In this example, the unnamed code and r2SCAN were used to calculate the lattice thermal conductivity at 300 K and mean nearest-neighbour distance for 14 crystals that contain sulfur, and the results are collected in the table below. Only the mean atomic mass is not calculated here. It is simply derived from the formula of each crystal.

```
crystal      structure  mean atomic mass (u)  lattice thermal conductivity at 300 K (W/(m K))  mean nearest-neighbour distance (Å)
Zn4S3O          P6_3mc                 46.71                                               20                                2.119
Al2Se2S           Imm2                 48.79                                               13                                2.282
ZnCu2GeS4          I-4                 49.17                                                8                                2.274
Zn6SeS5           P3m1                 52.63                                               19                                2.343
Zn2InCuS4        I-42m                 54.67                                               13                                2.335
Cu3SbS4          I-42m                 55.08                                                6                                2.307
Zn5TeSeS3          R3m                 62.97                                               10                                2.382
Zn5HgSe2S4        P3m1                 67.81                                                3                                2.364
Zn3Cd3Se2S4       P3m1                 68.30                                                8                                2.432
PtSnS4            Imma                 73.67                                               15                                2.426
HfS2             Fd-3m                 80.87                                                5                                2.549
CuBiS2            Pnma                 84.16                                                3                                2.367
Zn3Hg3Se2S4       P3m1                 90.34                                                1                                2.436
Cd2TeS             R3m                 96.12                                                5                                2.621
```

A quick scan shows that the lattice thermal conductivity at 300 K ranges from 1 W/(m K) for Zn3Hg3Se2S4 up to 20 W/(m K) for Zn4S3O. As a general pattern, the lattice thermal conductivity at 300 K tends to be lower where the mean atomic mass is higher. Some crystals may not follow it. Exceptions do occur, such as PtSnS4 compared with ZnCu2GeS4. With 73.67 u against 49.17 u, PtSnS4 has the higher mean atomic mass, but its lattice thermal conductivity at 300 K (15 W/(m K)) is higher than that of ZnCu2GeS4 (8 W/(m K)).

Calculations of this kind do not tell us whether all of these crystals can be made, and some of them exist only on paper.